Below are 6 films with (100) faces. For each one, SIESTA 5.4.2 calculations at the BLYP level give the work function and density of states near the Fermi level shown. A separate PBEsol relaxation fixed the crystal structures before this step.

| crystal | crystal structure | film | work function (eV) | DOS within 0.2 eV of the Fermi level (states/eV per atom) |
|---|---|---|---|---|
| LiSc(100) | P4/nmm | 4.8 Å | 1.863 | 1.144 |
| Hf2Pd(100) | I4/mmm | 4.9 Å | 2.941 | 0.970 |
| TiSi(100) | Cmmm | 7.3 Å | 3.205 | 0.721 |
| ZrTi4N5(100) | C2/m | 13.1 Å | 3.223 | 0.377 |
| TiNbO4(100) | I-4m2 | 3.9 Å | 3.597 | 0.389 |
| NiB(100) | Cmcm | 7.2 Å | 4.560 | 0.322 |

You can see a tendency for the density of states near the Fermi level to be lower where the work function is larger. TiNbO4(100) and ZrTi4N5(100) go against the tendency. The work function of TiNbO4(100) is larger (3.597 eV, compared with 3.223 eV), and still its density of states near the Fermi level is higher: 0.389 states/eV per atom compared with 0.377 states/eV per atom. LiSc(100) has the highest density of states near the Fermi level in the table, 1.144 states/eV per atom, and NiB(100) has the lowest, 0.322 states/eV per atom.